This table covers 18 crystals that contain hydrogen. Its columns give the formation energy, Debye temperature and Young's modulus, computed with MACE-MPA-0 using MACE 0.3.16.

| crystal | formation energy (eV/atom) | elastic Debye temperature (K) | Young's modulus (GPa) |
|---|---|---|---|
| ZnSiH2O4 (Pm) | -1.809 | 713.91 | 190 |
| CdSiH2O4 (Pm) | -1.698 | 581.93 | 165 |
| ZrVH4 (R-3m) | -0.381 | 509.97 | 127 |
| YGaH2O4 (Pm) | -2.181 | 505.34 | 131 |
| GdYH2O4 (Pm) | -2.777 | 460.75 | 142 |
| Ca4AlGa3Si4H4 (P3m1) | -0.419 | 449.70 | 95 |
| La5Y3H8O8 (P-4m2) | -2.353 | 445.06 | 143 |
| LiZnP2HO7 (P-1) | -2.141 | 443.56 | 72 |
| KLaZnH6 (P3m1) | -0.316 | 425.55 | 83 |
| HfFeH2 (Cmmm) | -0.260 | 367.45 | 156 |
| YBiH2O4 (Pm) | -2.051 | 363.94 | 103 |
| ZnAgP2HO7 (P-1) | -1.856 | 322.11 | 51 |
| TaNbH2O6 (C2/c) | -2.333 | 288.01 | 52 |
| KMgHBr2 (Pmmm) | -1.264 | 272.18 | 43 |
| Li4H3IO3 (P2_1/m) | -1.651 | 263.56 | 21 |
| BaH2 (Pnma) | -0.564 | 252.37 | 44 |
| CsKSnH6O6 (R3) | -1.478 | 203.41 | 19 |
| CsSbH2O4 (P2_1) | -1.454 | 180.83 | 19 |

ZnSiH2O4 has the highest Debye temperature here, 713.91 K. CsSbH2O4 has the lowest, 180.83 K. Put the Debye temperature next to the Young's modulus. Where the Debye temperature is higher, the Young's modulus is mostly higher as well.

Not every pair follows this. For ZrVH4, the Debye temperature is 509.97 K, above the 367.45 K of HfFeH2. But the Young's modulus of ZrVH4 is 127 GPa, which is lower than the 156 GPa of HfFeH2. Compare La5Y3H8O8 and LiZnP2HO7. Their Debye temperature is nearly the same, 445.06 K and 443.56 K. Their Young's modulus is clearly different, 143 GPa and 72 GPa. Look at the 3 crystals that contain silicon. On average their Debye temperature is 581.85 K. For the rest it is 353.61 K.